**Data set: crystals that contain tin and their elastic constant C11 and bulk modulus**

Below are 13 crystals that contain tin. Their elastic constant C11 and bulk modulus were computed at the rigid-ion Morse level with LAMMPS 22 Jul 2025.

| crystal | C11 (GPa) | bulk modulus (GPa) |
|---|---|---|
| Sr2ZrSnO6 (P4/mmm) | 289 | 167.33 |
| SiGeSn2O8 (I-4m2) | 349 | 208.03 |
| SnSiO4 (P-3m1) | 121 | 92.03 |
| GeSnO4 (P-42_1m) | 366 | 244.04 |
| Mg2Zn2GeSn3O12 (R3) | 306 | 157.86 |
| SiGeSn2O8 (P-4m2) | 133 | 95.10 |
| Ba2SnO4 (I4/mmm) | 188 | 100.70 |
| Sr3Ti2SnO9 (P-3m1) | 299 | 163.79 |
| Ba3Zr2SnO9 (P4/mmm) | 343 | 171.61 |
| ZrSi2SnO8 (I-4m2) | 461 | 235.14 |
| BaSnO3 (cubic perovskite) | 267 | 154.10 |
| BaSrTiSnO6 (P4/mmm) | 257 | 159.05 |
| MnSnO3 (R32) | 234 | 145.31 |

Look at the column for the bulk modulus. Its largest entry, 244.04 GPa, is that of GeSnO4. Its smallest entry, 92.03 GPa, is that of SnSiO4. Next we compare the bulk modulus with the elastic constant C11. Crystals with a higher bulk modulus mostly have a higher elastic constant C11 as well. An exception to the trend: Sr2ZrSnO6 has a higher bulk modulus than Mg2Zn2GeSn3O12 (167.33 GPa against 157.86 GPa), but a lower elastic constant C11 (289 GPa against 306 GPa).